# Calculated ionisation energy and electron affinity of sheets that contain indium

The table below lists the ionisation energy and electron affinity of 9 sheets that contain indium, which we calculate with r2SCAN+D4 in VASP 6.6.1. We use crystal structures that were relaxed beforehand with PBE+D3(BJ).

| crystal | form | ionisation energy (eV) | electron affinity (eV) |
|---|---|---|---|
| Ga5InTe6 | single layer | 5.2 | 3.5 |
| GaInSe2 | single layer | 6.2 | 4.1 |
| In3TeSeS | single layer | 6.1 | 4.1 |
| GaInS2 | 2 layers | 6.1 | 4.1 |
| MgIn2Se4 | single layer | 5.6 | 4.3 |
| InSe | 3 layers | 5.7 | 4.5 |
| InS | 2 layers | 6.4 | 4.5 |
| In2SeS | 2 layers | 6.2 | 4.6 |
| InBiTeSe2 | single layer | 5.5 | 4.8 |

- The electron affinity ranges from 3.5 eV for Ga5InTe6 to 4.8 eV for InBiTeSe2.
- Comparing the ionisation energy with the electron affinity, we see no consistent pattern in this table.
- The mean electron affinity is 3.9 eV among the 3 crystals that contain gallium and 4.5 eV among the others.